Below are calculated values for 12 crystals of space group P321. The table gives the net spin moment per atom and band gap on the k-point mesh, computed with r2SCAN in VASP 6.6.1. Before these calculations, the structures had been relaxed with PBE+U. Zero stands for any gap under 0.1 eV.

```
crystal      net moment per atom (μB)  gap on the k-point mesh (eV)
La3TiCr5O14                      0.65                           0.8
La3Cr5PbO14                      0.65                           0.2
NaCdFeF6                         0.56                           2.6
LiMnAlF6                         0.56                           4.3
LiMnGaF6                         0.56                           3.2
LiMnInF6                         0.56                           2.4
NaGaFeF6                         0.45                           1.1
RbFeSe2O8                        0.42                           1.8
La3ZrFe5O14                      0.22                           2.0
CsVSe2O8                         0.17                           0.7
LiVCuF6                          0.11                           0.0
MnFeAgF6                         0.00                           1.2
```

Here the band gap on the k-point mesh and the net spin moment per atom seem unrelated. Neither tracks the other in a clear way.